Table of volume per atom and formation energy for crystals of space group Fd-3m

The table lists 10 crystals of space group Fd-3m together with their volume per atom and formation energy, as calculated with LDA in VASP 6.6.1. The mean atomic mass in the table follows from the formula alone, so no calculation was needed for it.

```
crystal,mean atomic mass (u),volume per atom (Å³),formation energy (eV/atom)
ScAlN2,25.0,9.5,-1.90
PdPt,150.8,14.5,-0.03
SiO2,20.0,16.9,-3.13
SnTe2,124.6,29.7,-0.09
GeSnTe2,111.6,27.9,-0.18
RbSbP2,67.3,45.2,0.64
TaNbC2,74.5,10.8,-0.65
CsSbP2,79.2,45.1,0.54
LiZn,36.2,13.2,-0.23
NaAu3S2,113.0,19.3,-0.23
```

The volume per atom ranges from 9.5 Å³ for ScAlN2 up to 45.2 Å³ for RbSbP2. On the whole, the volume per atom follows the formation energy upward, although some crystals may not fit the trend. The trend does not hold for PdPt compared with GeSnTe2. With -0.03 eV/atom against -0.18 eV/atom, PdPt has the higher formation energy, but its volume per atom of 14.5 Å³ is smaller than that of GeSnTe2, which is 27.9 Å³. The same happens with TaNbC2 and SiO2. At -0.65 eV/atom, TaNbC2 has the higher formation energy (-3.13 eV/atom for SiO2), and still its volume per atom of 10.8 Å³ is smaller than the 16.9 Å³ found for SiO2.